Here we compare 14 crystals of two elements by their formation energy, volume per atom and density. The values are not measured but calculated, with PET-OMat-S in UPET 0.3.1. Note the difference in kind: the mean atomic mass comes from the formula, not from the calculations.

\begin{tabular}{lrrrrr}
\hline
crystal & structure & formation energy (eV/atom) & volume per atom (Å³) & density (g/cm³) & mean atomic mass (u) \\
\hline
TiSi2 & Fddd & -0.55 & 14.1 & 4.07 & 35 \\
ScCu & CsCl type & -0.27 & 17.2 & 5.25 & 54 \\
NiCu & WC type & 0.03 & 11.2 & 9.07 & 61 \\
Ca2In & Pnma & -0.37 & 32.5 & 3.32 & 65 \\
Ga2Co & P4/mmm & -0.22 & 14.6 & 7.50 & 66 \\
Ca2Sn & Pnma & -0.65 & 31.7 & 3.47 & 66 \\
Cu5Ru & R-3m & 0.48 & 13.3 & 8.74 & 70 \\
Ge7Sn & P3m1 & 0.03 & 25.5 & 5.10 & 78 \\
Pd2Si & P-62m & -0.69 & 14.4 & 9.26 & 80 \\
FePd & P3m1 & 0.01 & 13.9 & 9.69 & 81 \\
Ni3Pt & Cmmm & -0.05 & 12.2 & 12.64 & 93 \\
ZrMo2 & cubic Laves & -0.13 & 18.4 & 8.52 & 94 \\
Ag8Au & I4/mmm & -0.03 & 17.9 & 10.95 & 118 \\
TaCu & P4/nmm & 0.13 & 15.3 & 13.23 & 122 \\
\hline
\end{tabular}

No crystal in the table exceeds TaCu in density, which reaches 13.23 g/cm³ there, and none falls below Ca2In, at 3.32 g/cm³. By and large, density and mean atomic mass rise together in this table, with a higher density usually meaning a higher mean atomic mass. Compare NiCu with Ge7Sn. The density of NiCu is 9.07 g/cm³, that of Ge7Sn 5.10 g/cm³, and yet the mean atomic mass of NiCu (61 u) is lower than that of Ge7Sn (78 u). Ge7Sn falls below NiCu in density despite its heavier atoms, because its volume per atom of 25.5 Å³ exceeds that of NiCu, 11.2 Å³, and density is the ratio of mean atomic mass to volume per atom.